The values in the table are computed ones: the mean nearest-neighbour distance and density of 19 crystals that contain nickel, from PBEsol runs in SIESTA 5.4.2. The mean atomic mass is not a calculated property here. It is taken straight from the composition given by the formula.

```
crystal      structure  mean atomic mass (u)  mean nearest-neighbour distance (Å)  density (g/cm³)
NiRu            P4/mmm                 79.88                                2.563           11.124
Ni6Cu2PdSn3      P-3m1                 78.48                                2.526            9.965
Ni12Sn3Sb         Pmm2                 73.89                                2.537            9.763
Ni3Cu7Ag2        P-4m2                 69.72                                2.522            9.680
NiCuAgSn         F-43m                 87.20                                2.690            9.664
Ni3C              Pnma                 47.02                                1.925            8.641
Fe2Ni        CdI2 type                 56.79                                2.421            8.512
MnFeNi2          I-4m2                 57.04                                2.461            8.474
Co2NiSn2S2        C2/m                 68.30                                2.305            7.394
ZrAlNi2        Heusler                 58.90                                2.625            7.028
NiMoP2        P6_3/mmc                 54.15                                2.322            6.818
Mg2Co3Ni3C2      P-4m2                 42.55                                2.027            6.695
Ti2Ni2SiGe      Pmn2_1                 52.31                                2.402            6.539
CoNi3Si4        Pmc2_1                 43.42                                2.269            6.126
Ni2RuSi6         P-3m1                 43.00                                2.353            5.201
NiS           P4_2/mmc                 45.38                                2.179            4.901
Al2Ni             Immm                 37.55                                2.534            4.722
TiNiSi4           Amm2                 36.48                                2.463            4.632
V2NiSi6           Immm                 36.57                                2.387            4.314
```

The highest density belongs to NiRu (11.124 g/cm³), the lowest density to V2NiSi6 (4.314 g/cm³). There is a tendency in the table: a higher mean atomic mass mostly comes with a higher density. The tendency does not hold for ZrAlNi2 and Ni3C. The mean atomic mass of ZrAlNi2 is higher, 58.90 u compared with 47.02 u, but its density, 7.028 g/cm³, is lower than that of Ni3C, 8.641 g/cm³. The lower density of ZrAlNi2 comes from the space its atoms fill. At 13.917 Å³ per atom, against 9.036 Å³ for Ni3C, this more than offsets their greater mass. Likewise, NiS has a higher mean atomic mass than Mg2Co3Ni3C2 (45.38 u and 42.55 u), whereas its density, 4.901 g/cm³, is lower than the 6.695 g/cm³ of Mg2Co3Ni3C2. It can seem odd that NiS is less dense than Mg2Co3Ni3C2 while having heavier atoms. The explanation is the volume per atom, 15.376 Å³ for NiS against 10.554 Å³ for Mg2Co3Ni3C2. The mean density is 9.770 g/cm³ among the 3 crystals that contain copper and 6.930 g/cm³ among the rest.